The table below lists the minimum direct gap and mean nearest-neighbour distance of 19 crystals that contain magnesium, all calculated with r2SCAN-L in VASP.

<table>
<tr><th>crystal</th><th>structure</th><th>minimum direct gap (eV)</th><th>mean nearest-neighbour distance (Å)</th></tr>
<tr><td>MgS</td><td>NiAs type</td><td>4.3</td><td>2.59</td></tr>
<tr><td>MgS</td><td>wurtzite</td><td>4.0</td><td>2.43</td></tr>
<tr><td>MgS</td><td>R3m</td><td>4.0</td><td>2.43</td></tr>
<tr><td>MgS</td><td>P6_3mc</td><td>4.0</td><td>2.44</td></tr>
<tr><td>MgHfN2</td><td>P3m1</td><td>3.5</td><td>2.07</td></tr>
<tr><td>MgSc2O4</td><td>R3m</td><td>3.5</td><td>2.02</td></tr>
<tr><td>Ca2MgSe3</td><td>Cc</td><td>3.4</td><td>2.65</td></tr>
<tr><td>Mg2SeS</td><td>R-3m</td><td>3.2</td><td>2.64</td></tr>
<tr><td>MgSe</td><td>R3m</td><td>3.2</td><td>2.56</td></tr>
<tr><td>MgZrN2</td><td>P3m1</td><td>3.1</td><td>2.08</td></tr>
<tr><td>Ca2MgTe3</td><td>Cc</td><td>3.1</td><td>2.87</td></tr>
<tr><td>MgTe</td><td>R3m</td><td>3.0</td><td>2.78</td></tr>
<tr><td>Mg2ScCuS4</td><td>I-42m</td><td>2.3</td><td>2.38</td></tr>
<tr><td>MgZnO2</td><td>P-4m2</td><td>2.2</td><td>1.97</td></tr>
<tr><td>MgTiN2</td><td>P3m1</td><td>1.9</td><td>2.02</td></tr>
<tr><td>MgCdS2</td><td>P-3m1</td><td>1.8</td><td>2.66</td></tr>
<tr><td>MgHgS2</td><td>I-42d</td><td>1.5</td><td>2.47</td></tr>
<tr><td>Mg2InCuS4</td><td>I-42m</td><td>1.4</td><td>2.38</td></tr>
<tr><td>MgCdSe2</td><td>P-3m1</td><td>1.2</td><td>2.79</td></tr>
</table>

At the top of the range for minimum direct gap stood MgS (NiAs type) with 4.3 eV, and at the bottom stood MgCdSe2 with 1.2 eV. Across these crystals, the mean nearest-neighbour distance showed no clear dependence on the minimum direct gap. The minimum direct gap increased steadily down the group: MgTiN2 1.9 eV, MgZrN2 3.1 eV, MgHfN2 3.5 eV.